Below, 6 films that contain chlorine are compared by their ionisation energy, band gap, mean nearest-neighbour distance and electron affinity, each calculated with WC as implemented in SIESTA 5.4.2.

| crystal | crystal structure | film | ionisation energy (eV) | band gap (eV) | mean nearest-neighbour distance (Å) | electron affinity (eV) |
|---|---|---|---|---|---|---|
| Zn3Hg3Cl2F10(100) | – | 10 Å, Cl at the surface | 6.53 | 0.62 | 2.1047 | 5.906 |
| Si3Cl(111) | – | 10 Å, H-capped, Cl at the surface | 5.59 | 0.86 | 2.2279 | 4.729 |
| CsBiClF5(11-20) | – | 8 Å, Cl at the surface | 8.10 | 1.76 | 2.2305 | 6.349 |
| Sn2SbCl(11-20) | R-3m | 4.5 Å | 4.31 | 0.20 | 2.8122 | 4.105 |
| KNa2Cl3(010) | Immm | 11.8 Å | 6.17 | 5.20 | 2.8599 | 0.969 |
| K4NaCl5(11-20) | R-3m | 6.6 Å | 5.33 | 4.51 | 2.9749 | 0.825 |

At one end of the range sits CsBiClF5(11-20), with an electron affinity of 6.349 eV. At the other end is K4NaCl5(11-20), with 0.825 eV. Broadly, crystals with a larger mean nearest-neighbour distance tend to have a smaller electron affinity. Still, there are departures from the trend, such as CsBiClF5(11-20) and Zn3Hg3Cl2F10(100). Here CsBiClF5(11-20) has the larger mean nearest-neighbour distance, at 2.2305 Å against 2.1047 Å, while its electron affinity is larger, at 6.349 eV against 5.906 eV.